## Table of density of states near the Fermi level and formation energy: crystals of space group P6_3/mmc that contain nitrogen

I computed the density of states near the Fermi level and formation energy for 13 crystals of space group P6_3/mmc that contain nitrogen with r2SCAN, using GPAW, and collect the results in the following table.

| crystal | DOS within 0.2 eV of the Fermi level (states/eV per atom) | formation energy (eV/atom) |
|---|---|---|
| ScTaN2 | 0.0 | -1.867 |
| LuTaN2 | 0.0 | -1.717 |
| YTaN2 | 0.0 | -1.646 |
| Ti2InN | 0.5 | -1.207 |
| MgVN2 | 0.2 | -1.130 |
| ZrMoN2 | 0.2 | -1.026 |
| NbMoN2 | 0.3 | -0.895 |
| MoN | 0.4 | -0.499 |
| WMoN2 | 0.3 | -0.451 |
| MgReN2 | 0.7 | -0.432 |
| BeReN2 | 0.5 | -0.137 |
| RuMoN2 | 0.8 | -0.003 |
| ZnReN2 | 0.2 | 0.076 |

Crystals with a higher density of states near the Fermi level mostly have a higher formation energy as well. I note an exception in Ti2InN and ZnReN2: Ti2InN has the higher density of states near the Fermi level (0.5 states/eV per atom, against 0.2 states/eV per atom for ZnReN2), while its formation energy of -1.207 eV/atom is lower than the 0.076 eV/atom of ZnReN2. Split into two groups, the table gives a mean formation energy of -1.743 eV/atom for the 3 crystals that contain tantalum and -0.570 eV/atom for all others. In this table ZnReN2 has the highest formation energy, 0.076 eV/atom, and ScTaN2 the lowest, -1.867 eV/atom.